## Computed bulk modulus, density and shear modulus of crystals that contain yttrium

We calculated the bulk modulus, density and shear modulus of 11 crystals that contain yttrium with PET-MAD-S 1.6 in UPET. The table reports the results.

| crystal | structure | bulk modulus (GPa) | density (g/cm³) | shear modulus (GPa) |
|---|---|---|---|---|
| Y2Al5N7 | R-3m | 214.5 | 4.9 | 141.14 |
| YGa2N3 | P-3m1 | 209.5 | 6.8 | 95.13 |
| YSc2InN4 | I4/mmm | 181.8 | 5.8 | 122.44 |
| YGaN2 | P3m1 | 128.8 | 5.2 | 39.98 |
| YScTa2Ga4As4 | C222 | 110.7 | 8.4 | 74.54 |
| Y4N3F3 | C2 | 102.6 | 4.8 | 34.23 |
| Y3AlP4 | Pm-3m | 80.5 | 4.0 | 49.81 |
| LaYP2 | P4/mmm | 77.5 | 4.7 | 53.89 |
| YAg | Cmcm | 62.7 | 6.6 | 20.49 |
| K2YTe2F | Cmmm | 36.0 | 3.9 | 14.81 |
| Cs2LaYZn2Te6 | C2/m | 18.6 | 5.1 | 11.16 |

On the whole, the crystals with the higher bulk modulus are also those with the higher shear modulus. The tendency does not hold for YGaN2 and LaYP2. Although the bulk modulus is higher for YGaN2, at 128.8 GPa compared with 77.5 GPa, its shear modulus of 39.98 GPa is lower than the 53.89 GPa of LaYP2.

Among these crystals, Y2Al5N7 reaches the highest bulk modulus. The crystal with the lowest bulk modulus is Cs2LaYZn2Te6. For the 5 crystals that contain nitrogen, the mean bulk modulus is 167.4 GPa. It is 64.3 GPa for all other crystals.